### A table of maximum atomic spin moments for crystals that contain cobalt

Below are calculated values of the maximum atomic spin moments for 19 crystals that contain cobalt, obtained with revPBE in FLEUR MaX-R8.1. Before the calculations, the structures were relaxed with a different method, PBE. The mean atomic mass is not a result of the calculations but follows directly from the formula.

| crystal | structure | mean atomic mass (u) | max. spin moment of an atom (μB) |
|---|---|---|---|
| Co3HgC | Pm-3m | 78 | 0.51 |
| Al6Co3AgRu2 | P-3m1 | 54 | 0.52 |
| Al4CoNi2Pt | P4mm | 60 | 0.52 |
| InCoNi | P6_3/mmc | 77 | 0.91 |
| Al6Co3AgPt2 | P-3m1 | 70 | 1.04 |
| Co2Ir | Immm | 103 | 1.32 |
| InCo2Ni | I4/mmm | 73 | 1.51 |
| Co3Ir | P-6m2 | 92 | 1.79 |
| Co5Ru | P2/m | 66 | 1.82 |
| Co3Rh | P-6m2 | 70 | 1.86 |
| Co3NiPdPt | Pmm2 | 89 | 1.92 |
| CoNiPt2 | Pmmm | 127 | 2.02 |
| MnFe3Co2 | Cmmm | 57 | 2.66 |
| MnFe3CoNi3 | P-4m2 | 57 | 2.83 |
| Fe2CoNi2 | I4/mmm | 58 | 2.86 |
| Fe3Co2Pt | Cmmm | 80 | 2.89 |
| MnCo2RuGe2 | P-3m1 | 70 | 3.15 |
| Fe2CoNi2Pd2Pt | Pmmm | 87 | 3.16 |
| Mn2CoAuP2 | Pmn2_1 | 71 | 3.55 |

Across this set, knowing the maximum atomic spin moment of a crystal says little about its mean atomic mass. The 3 crystals that contain aluminium have a mean maximum atomic spin moment of 0.69 μB, compared with 2.17 μB for the others.